Numerical experiment: isotopically pure lattice thermal conductivity at 300 K, minimum optical phonon frequency and formation energy of crystals that contain bismuth

For each of 11 crystals that contain bismuth, the isotopically pure lattice thermal conductivity at 300 K, minimum optical phonon frequency and formation energy were calculated with r2SCAN in the unnamed code and entered in the table below.

| crystal | structure | lattice thermal conductivity at 300 K, single isotopes (W/(m K)) | min. optical phonon at Γ (cm⁻¹) | formation energy (eV/atom) |
|---|---|---|---|---|
| LaBiO4 | C2/c | 4.5 | 92.54 | -2.1563 |
| Ga2In2Bi3As | Pmm2 | 4.2 | 26.40 | -0.0926 |
| CuBiS2 | Pnma | 2.8 | 26.54 | -0.3792 |
| In2BiAs | I-42d | 5.3 | 33.39 | -0.2157 |
| BiVO4 | I4_1/amd | 1.9 | 64.87 | -2.1155 |
| AlGaBiP | P3m1 | 17.6 | 55.28 | -0.2133 |
| AlGaBiAs | P3m1 | 8.8 | 28.59 | -0.2025 |
| AlGaBi2 | I-42d | 19.8 | 40.00 | -0.0104 |
| Al2In2BiAs3 | Amm2 | 11.0 | 26.43 | -0.3357 |
| LuBiO4 | C2/c | 3.7 | 83.86 | -2.1795 |
| AlGa3Bi2As2 | Cmm2 | 14.1 | 46.96 | -0.1915 |

Sorting the table by isotopically pure lattice thermal conductivity at 300 K shows the formation energy increasing for the most part. A departure from this is found for Al2In2BiAs3 and Ga2In2Bi3As. Although the isotopically pure lattice thermal conductivity at 300 K of Al2In2BiAs3 is higher (11.0 W/(m K) versus 4.2 W/(m K)), its formation energy is lower (-0.3357 eV/atom versus -0.0926 eV/atom).

A further exception is LaBiO4: its isotopically pure lattice thermal conductivity at 300 K of 4.5 W/(m K) is higher than the 2.8 W/(m K) of CuBiS2, yet its formation energy of -2.1563 eV/atom is lower than the -0.3792 eV/atom of CuBiS2. AlGaBi2 shows the highest isotopically pure lattice thermal conductivity at 300 K in the table (19.8 W/(m K)), BiVO4 the lowest (1.9 W/(m K)). Averaged over the 5 crystals that contain aluminium, the isotopically pure lattice thermal conductivity at 300 K is 14.3 W/(m K), against 3.7 W/(m K) for the others.